**Maximum zone-centre phonon frequency without LO shift and minimum optical phonon frequency for a set of crystals of space group I4/mmm that contain chlorine**

For 15 crystals of space group I4/mmm that contain chlorine we computed the maximum zone-centre phonon frequency without LO shift and minimum optical phonon frequency at the PET-OMat-S level in UPET 0.3.1. The results are given in the following table.

```
crystal     max. phonon at Γ, no LO shift (cm⁻¹)  min. optical phonon at Γ (cm⁻¹)
Li3AuCl4                                   234.1                            -55.5
K3Co2Cl7                                   241.3                             41.1
Sr2CuI2Cl4                                 258.2                            -56.1
Na3AuCl4                                   194.4                             26.2
Sc2TiS4Cl2                                 375.2                            -51.6
Tl2CdCl4                                   225.5                            -29.6
Sc2VS4Cl2                                  378.4                            -87.4
K3Fe2Cl7                                   235.5                             40.6
Ag3AuCl4                                   173.7                             26.3
Mg3H2Cl4                                  1611.6                             49.8
Cu3AuCl4                                   235.7                            -71.6
Sc2MnS4Cl2                                 368.6                            -64.8
Ba2CuI2Cl4                                 300.2                            -27.7
K2CdCl4                                    233.0                            -26.8
Li5BrCl4                                   358.2                             64.8
```

The maximum zone-centre phonon frequency without LO shift does not follow the minimum optical phonon frequency in any obvious way here. If we take only the 3 crystals that contain sulfur, the mean minimum optical phonon frequency is -67.9 cm⁻¹. For the rest it is -1.5 cm⁻¹. Of all the crystals listed, Li5BrCl4 has the highest minimum optical phonon frequency at 64.8 cm⁻¹, while Sc2VS4Cl2 has the lowest at -87.4 cm⁻¹. A negative entry in the phonon frequencies above marks an imaginary frequency. Where one appears, the structure is not stable as given. Whether all of these crystals can be made is not something these calculations show, and a few exist only on paper.